Fermi velocity and density of states near the Fermi level of crystals of two elements

The table below holds 8 crystals of two elements. Its columns give the Fermi velocity and density of states near the Fermi level. The values come from calculations with PBEsol+D3(BJ) in GPAW. The atomic positions and cells had already been relaxed with r2SCAN+D3(BJ). Unlike the other columns, the mean atomic mass is not computed. It is taken from the formula.

| crystal | mean Fermi velocity (×10⁵ m/s) | DOS within 0.2 eV of the Fermi level (states/eV per atom) | mean atomic mass (u) |
|---|---|---|---|
| GeC (NiAs type) | 6.83 | 0.250 | 42.3 |
| GeC (rock salt) | 7.16 | 0.416 | 42.3 |
| AsS (zinc blende) | 7.17 | 0.608 | 53.5 |
| AsS (NiAs type) | 9.29 | 0.439 | 53.5 |
| AsS (wurtzite) | 3.58 | 0.842 | 53.5 |
| SiTe2 (CdI2 type) | 5.04 | 0.454 | 94.4 |
| AuF (I4/mmm) | 2.04 | 0.989 | 108.0 |
| SnTe2 (CdI2 type) | 8.36 | 0.561 | 124.6 |

The mean atomic mass and the density of states near the Fermi level tend to go together. A higher mean atomic mass mostly comes with a higher density of states near the Fermi level. One exception is SiTe2 against AsS (zinc blende). SiTe2 has the higher mean atomic mass (94.4 u against 53.5 u). Yet its density of states near the Fermi level is lower: 0.454 states/eV per atom against 0.608 states/eV per atom. Likewise, compare SnTe2 with AsS (wurtzite). The mean atomic mass of SnTe2 is 124.6 u, and that of AsS (wurtzite) is 53.5 u. The higher mean atomic mass belongs to SnTe2. The density of states near the Fermi level of SnTe2 is nevertheless lower, with 0.561 states/eV per atom against 0.842 states/eV per atom. The range of the density of states near the Fermi level runs from 0.250 states/eV per atom for GeC (NiAs type) to 0.989 states/eV per atom for AuF.